Values of lattice parameter c and elastic constant C11 across crystals of space group P-42m

The table lists the lattice parameter c and elastic constant C11 of 8 crystals of space group P-42m, calculated with r2SCAN in the unnamed code.

| crystal | c (Å) | C11 (GPa) |
|---|---|---|
| ScAlGa2N4 | 4.520 | 250.5 |
| ScAlIn2N4 | 4.739 | 214.2 |
| Ga4SbAs2P | 5.726 | 112.8 |
| Al4SbAs2P | 5.749 | 111.7 |
| ZnAl2Te4 | 6.099 | 58.5 |
| Al2HgTe4 | 6.389 | 51.6 |
| Al2CdTe4 | 6.393 | 51.8 |
| CaAl2Te4 | 7.222 | 38.4 |

The elastic constant C11 spans from 38.4 GPa for CaAl2Te4 to 250.5 GPa for ScAlGa2N4. A higher elastic constant C11 mostly goes with a smaller lattice parameter c. Compared with Al2HgTe4, Al2CdTe4 has a higher elastic constant C11, 51.8 GPa against 51.6 GPa, and nevertheless a larger lattice parameter c, 6.393 Å against 6.389 Å. For the 4 crystals that contain tellurium, the elastic constant C11 averages 50.1 GPa, compared with 172.3 GPa for the rest.